**Crystals that contain silicon, calculated basal-plane Drude plasma energy and volume per atom**

This table holds calculated values of the basal-plane Drude plasma energy and volume per atom for 6 crystals that contain silicon. All calculations used PBEsol and were run in the unnamed code.

| crystal | structure | basal-plane Drude plasma energy (eV) | volume per atom (Å³) |
|---|---|---|---|
| SrMgSi | P-6m2 | 1.770 | 26.932 |
| TiTaSi | P4/nmm | 4.686 | 16.214 |
| TiTaSi | P3m1 | 4.933 | 16.199 |
| TaSiGe | I4mm | 6.039 | 15.130 |
| CdSi2 | CdI2 type | 6.667 | 19.205 |
| Pd3Si2 | P-3m1 | 6.763 | 14.776 |

In most cases, the crystal with the larger volume per atom has the lower basal-plane Drude plasma energy. An example that does not fit is CdSi2, whose volume per atom (19.205 Å³) is larger than that of TiTaSi (P3m1) (16.199 Å³), although its basal-plane Drude plasma energy (6.667 eV) is higher than that of TiTaSi (P3m1) (4.933 eV). For the 3 entries that contain tantalum, the volume per atom averages 15.848 Å³. The remaining entries average 20.304 Å³.